In this round I calculated band gaps for 8 crystals of space group Cmcm that contain tin using VASP with r2SCAN, and I list the values here. The starting point was a set of structures relaxed earlier with PBEsol. Unlike the other columns, the mean atomic mass needs no calculation beyond the formula.

| crystal | band gap (eV) | mean atomic mass (u) |
|---|---|---|
| Al2SnO5 | 3.91 | 31.58 |
| Sc2SnO5 | 4.15 | 36.08 |
| SnSbClO2 | 1.84 | 61.58 |
| MnCu2Sn | 0.00 | 75.19 |
| CaSn | 0.00 | 79.39 |
| Sn | 0.16 | 118.71 |
| LaSn4 | 0.00 | 122.75 |
| AgAu2Sn | 0.00 | 155.13 |

As far as I can see, the mean atomic mass tends to run against the band gap: where the band gap is larger, the mean atomic mass is usually lower. The trend fails for Sn and MnCu2Sn. Sn leads in band gap, 0.16 eV to 0.00 eV, and yet its mean atomic mass of 118.71 u is higher than the 75.19 u of MnCu2Sn. The 3 crystals that contain oxygen have a mean band gap of 3.30 eV, while the others average 0.03 eV.